**Formation energy, band gap and lattice parameter a of crystals of space group I-4m2**

This table gathers calculated values of the formation energy, band gap and lattice parameter a for 8 crystals of space group I-4m2. All of them come from r2SCAN+D4 calculations run in the unnamed code.

```json
[
  {"crystal": "In3Sb2As", "formation energy (eV/atom)": -0.254, "band gap (eV)": 0.000, "a (Å)": 4.5217},
  {"crystal": "Ga2AgAsSe2", "formation energy (eV/atom)": -0.477, "band gap (eV)": 0.399, "a (Å)": 3.9665},
  {"crystal": "In3AsP2", "formation energy (eV/atom)": -0.367, "band gap (eV)": 0.739, "a (Å)": 4.2121},
  {"crystal": "Al2In3Sb5", "formation energy (eV/atom)": -0.215, "band gap (eV)": 0.766, "a (Å)": 4.5164},
  {"crystal": "Al2In3N5", "formation energy (eV/atom)": -0.683, "band gap (eV)": 0.872, "a (Å)": 3.3397},
  {"crystal": "Al2In3As5", "formation energy (eV/atom)": -0.454, "band gap (eV)": 0.913, "a (Å)": 4.1788},
  {"crystal": "Al2In3P5", "formation energy (eV/atom)": -0.496, "band gap (eV)": 1.661, "a (Å)": 4.0374},
  {"crystal": "Zn3Cd2SeS4", "formation energy (eV/atom)": -0.917, "band gap (eV)": 1.797, "a (Å)": 3.9416}
]
```

In general, a higher formation energy goes along with a larger lattice parameter a in these crystals, with some exceptions. The tendency does not hold for Ga2AgAsSe2 and Al2In3P5. Here the crystal with the higher formation energy is Ga2AgAsSe2 (−0.477 eV/atom against −0.496 eV/atom), but the lattice parameter a of Ga2AgAsSe2 (3.9665 Å) is smaller than that of Al2In3P5 (4.0374 Å). Among all entries, In3Sb2As shows the largest lattice parameter a and Al2In3N5 the smallest lattice parameter a, with values of 4.5217 Å and 3.3397 Å respectively.